This table covers 13 crystals of space group P3m1 that contain nitrogen. Its columns hold the band gaps, which we obtain from PW91 calculations in Quantum ESPRESSO. PBEsol supplies the relaxed structures on which these calculations rest. The formula fixes the mean atomic mass, so no calculation enters it.

| crystal | band gap (eV) | mean atomic mass (u) |
|---|---|---|
| ScAlN2 | 3.294 | 25 |
| GaAlN2 | 2.921 | 31 |
| ScGaN2 | 2.216 | 36 |
| ScBN2 | 1.997 | 21 |
| YAlN2 | 1.837 | 36 |
| ScInN2 | 1.474 | 47 |
| YScAlN3 | 0.347 | 34 |
| VMo7N8 | 0.000 | 52 |
| VW7N8 | 0.000 | 91 |
| WMoN2 | 0.000 | 77 |
| In3SbAsN | 0.000 | 93 |
| AlIn2AsN2 | 0.000 | 60 |
| Nb2CN | 0.000 | 53 |

We follow one element down its group in ScBN2 1.997 eV, ScAlN2 3.294 eV, ScGaN2 2.216 eV, ScInN2 1.474 eV. The band gap changes direction along the way. On the whole, the crystals with the larger band gap have the lower mean atomic mass. Compare GaAlN2 and ScBN2. The band gap of GaAlN2 is larger, 2.921 eV against 1.997 eV, but its mean atomic mass is higher: 31 u against 21 u. On average, the band gap is 1.866 eV for the 5 crystals that contain scandium and 0.595 eV for the others.